Table of band gaps for crystals that contain tellurium

For 12 crystals that contain tellurium, we calculated the band gaps with PBE0, using VASP. The results are collected in the table below. Before these calculations, the structures had been relaxed with PBEsol. The mean atomic mass is not a result of the calculations. It follows directly from the formula.

```
crystal        structure  mean atomic mass (u)  band gap (eV)
WMo2TeO12             P4                    43           2.42
BeTe         zinc blende                    68           3.36
MgTe            wurtzite                    76           3.95
Cd6TeS5             P31m                    80           2.58
Zn2TeSe             P3m1                    84           2.24
NaLiHgTe2          P-4m2                    97           1.80
Rb2Te       antifluorite                   100           3.41
YCuTe2              P3m1                   102           1.73
TaCu3Te4           P-43m                   110           2.42
HgZnTe2           P6_3mc                   130           1.50
TaTe4             P4/mcc                   138           0.00
Pb5TeSe2S2          I4mm                   139           1.31
```

The band gap ranges from 0.00 eV for TaTe4 to 3.95 eV for MgTe. In most cases, the crystal with the higher mean atomic mass has the smaller band gap.

Against the tendency, the band gap of Rb2Te is larger than that of WMo2TeO12 (3.41 eV against 2.42 eV), even though Rb2Te has the higher mean atomic mass (100 u against 43 u). With 100 u and 102 u, Rb2Te and YCuTe2 are nearly equal in mean atomic mass, yet the band gap is 3.41 eV for Rb2Te and 1.73 eV for YCuTe2.